**Calculated maximum shift of a host atom, outward shift of the neighbours and defect formation energy for molybdenum vacancies in crystals that contain sulfur**

What follows is a table of maximum shift of a host atom, outward shift of the neighbours and defect formation energy for 11 molybdenum vacancies in crystals that contain sulfur, computed with MACE-MPA-0+D3(BJ) in MACE 0.3.16.

```json
[
  {"crystal": "WMo3S8", "crystal structure": "Pmm2", "defect": "Mo vacancy (site 2 of 3), cell of 23 atoms", "max. shift of a host atom (Å)": 0.1, "mean outward shift of neighbours (Å)": -0.088, "defect formation energy (eV)": 5.17},
  {"crystal": "MoS2", "crystal structure": "P6_3/mmc", "defect": "Mo vacancy, cell of 23 atoms", "max. shift of a host atom (Å)": 0.1, "mean outward shift of neighbours (Å)": -0.115, "defect formation energy (eV)": 5.69},
  {"crystal": "WMoS4", "crystal structure": "P-6m2", "defect": "Mo vacancy, cell of 23 atoms", "max. shift of a host atom (Å)": 0.1, "mean outward shift of neighbours (Å)": -0.130, "defect formation energy (eV)": 5.57},
  {"crystal": "WMo3Se4S4", "crystal structure": "P3m1", "defect": "Mo vacancy (site 1 of 3), cell of 35 atoms", "max. shift of a host atom (Å)": 0.1, "mean outward shift of neighbours (Å)": -0.126, "defect formation energy (eV)": 4.48},
  {"crystal": "Mo4TeSe3S4", "crystal structure": "P3m1", "defect": "Mo vacancy (site 3 of 4), cell of 35 atoms", "max. shift of a host atom (Å)": 0.1, "mean outward shift of neighbours (Å)": -0.123, "defect formation energy (eV)": 4.38},
  {"crystal": "Mo4Se7S", "crystal structure": "Cm", "defect": "Mo vacancy (site 3 of 4), cell of 23 atoms", "max. shift of a host atom (Å)": 0.2, "mean outward shift of neighbours (Å)": -0.126, "defect formation energy (eV)": 4.07},
  {"crystal": "Mo2Se3S", "crystal structure": "P3m1", "defect": "Mo vacancy (next to 3 S and 3 Se), cell of 23 atoms", "max. shift of a host atom (Å)": 0.2, "mean outward shift of neighbours (Å)": -0.122, "defect formation energy (eV)": 4.44},
  {"crystal": "W2Mo2Se7S", "crystal structure": "Cm", "defect": "Mo vacancy (site 1 of 2), cell of 23 atoms", "max. shift of a host atom (Å)": 0.2, "mean outward shift of neighbours (Å)": -0.130, "defect formation energy (eV)": 3.88},
  {"crystal": "MoSeS", "crystal structure": "P-3m1", "defect": "Mo vacancy (next to 6 Se), cell of 35 atoms", "max. shift of a host atom (Å)": 0.2, "mean outward shift of neighbours (Å)": -0.165, "defect formation energy (eV)": 3.78},
  {"crystal": "WMoSeS3", "crystal structure": "Cm", "defect": "Mo vacancy, cell of 35 atoms", "max. shift of a host atom (Å)": 0.2, "mean outward shift of neighbours (Å)": -0.129, "defect formation energy (eV)": 4.44},
  {"crystal": "WMoTe2S2", "crystal structure": "P3m1", "defect": "Mo vacancy (next to 3 S and 3 Te), cell of 35 atoms", "max. shift of a host atom (Å)": 0.2, "mean outward shift of neighbours (Å)": -0.136, "defect formation energy (eV)": 2.85}
]
```

- Of all entries, the Mo vacancy in MoS2 shows the highest defect formation energy, 5.69 eV, and the Mo vacancy in WMoTe2S2 the lowest, 2.85 eV.
- Mostly, the crystals with a higher defect formation energy show a smaller maximum shift of a host atom.
- Against the tendency, the Mo vacancy in Mo2Se3S and the Mo vacancy in Mo4TeSe3S4 stand the other way round in maximum shift of a host atom: the Mo vacancy in Mo2Se3S has the higher defect formation energy (4.44 eV vs. 4.38 eV), but a maximum shift of a host atom of 0.2 Å, which is larger than 0.1 Å.
- The defect formation energy of the Mo vacancy in WMo3Se4S4 (4.48 eV) is close to that of the Mo vacancy in WMoSeS3 (4.44 eV). Their maximum shift of a host atom, however, is 0.1 Å and 0.2 Å respectively.